The table holds outward shift of the neighbours and density of states near the Fermi level for 6 point defects in crystals that contain nickel. The values come from PBEsol calculations run in Quantum ESPRESSO.

```json
[
  {"crystal": "TiAlNi2", "crystal structure": "Heusler", "defect": "Ti vacancy, cell of 31 atoms", "mean outward shift of neighbours (Å)": 0.03, "DOS within 0.4 eV of the Fermi level (states/eV per atom)": 0.77},
  {"crystal": "Ti2NiMo", "crystal structure": "Heusler", "defect": "Ti-on-Mo antisite, cell of 32 atoms", "mean outward shift of neighbours (Å)": 0.03, "DOS within 0.4 eV of the Fermi level (states/eV per atom)": 0.78},
  {"crystal": "CoNi3Pd4", "crystal structure": "R-3m", "defect": "Pd-on-Co antisite, cell of 32 atoms", "mean outward shift of neighbours (Å)": 0.05, "DOS within 0.4 eV of the Fermi level (states/eV per atom)": 1.37},
  {"crystal": "MnNiSb", "crystal structure": "half-Heusler", "defect": "Sb vacancy, cell of 23 atoms", "mean outward shift of neighbours (Å)": 0.01, "DOS within 0.4 eV of the Fermi level (states/eV per atom)": 0.41},
  {"crystal": "CoNiSi4", "crystal structure": "P4/mmm", "defect": "Co vacancy, cell of 23 atoms", "mean outward shift of neighbours (Å)": -0.02, "DOS within 0.4 eV of the Fermi level (states/eV per atom)": 0.23},
  {"crystal": "AlNiCu", "crystal structure": "P3m1", "defect": "Ni-on-Cu antisite, cell of 27 atoms", "mean outward shift of neighbours (Å)": -0.01, "DOS within 0.4 eV of the Fermi level (states/eV per atom)": 0.60}
]
```

The tendency is clear but not strict: a larger outward shift of the neighbours usually means a higher density of states near the Fermi level. The Sb vacancy in MnNiSb goes against this: its outward shift of the neighbours is larger than that of the Ni-on-Cu antisite in AlNiCu (0.01 Å against −0.01 Å), yet its density of states near the Fermi level is lower (0.41 states/eV per atom against 0.60 states/eV per atom). Of all entries, the Pd-on-Co antisite in CoNi3Pd4 has the highest density of states near the Fermi level, at 1.37 states/eV per atom, and the Co vacancy in CoNiSi4 the lowest, at 0.23 states/eV per atom.